Gap between filled and empty levels and defect formation energy of point defects in crystals that contain aluminium

The table covers 8 point defects in crystals that contain aluminium. Its columns give the gap between filled and empty levels and defect formation energy, as calculated with LDA in SIESTA.

| crystal | crystal structure | defect | gap between filled and empty levels (eV) | defect formation energy (eV) |
|---|---|---|---|---|
| Al6As5P | Cm | As vacancy (site 3 of 5), cell of 23 atoms | 0.00 | 3.7 |
| AlGa4As5 | Cm | As interstitial, cell of 31 atoms | 0.00 | 3.5 |
| LiAlH4 | I4_1/a | Li vacancy, cell of 59 atoms | 0.00 | 3.6 |
| YSc2AlN4 | R3m | Y vacancy, cell of 31 atoms | 0.00 | 8.3 |
| AlCl3 | – | Cl vacancy, sheet, cell of 31 atoms | 0.82 | 2.0 |
| LiAlO2 | R-3m | F interstitial, cell of 29 atoms | 1.00 | 2.1 |
| AlF3 | ReO3 type | H interstitial, cell of 33 atoms | 2.99 | 2.2 |
| Al2O3 | C2/m | O vacancy (site 1 of 3), cell of 29 atoms | 3.34 | 1.5 |

The defect formation energy of the Y vacancy in YSc2AlN4 is 8.3 eV. This is the highest value in the table. The defect formation energy of the O vacancy in Al2O3 is the lowest, at 1.5 eV. The table shows a tendency. The larger the gap between filled and empty levels, the lower the defect formation energy, in most cases. The H interstitial in AlF3 and the Cl vacancy in AlCl3 are an exception. The H interstitial in AlF3 has the larger gap between filled and empty levels (2.99 eV against 0.82 eV). Yet its defect formation energy is higher, at 2.2 eV against 2.0 eV.

Each defect is neutral. Its energy is given for atoms exchanged with the pure elements.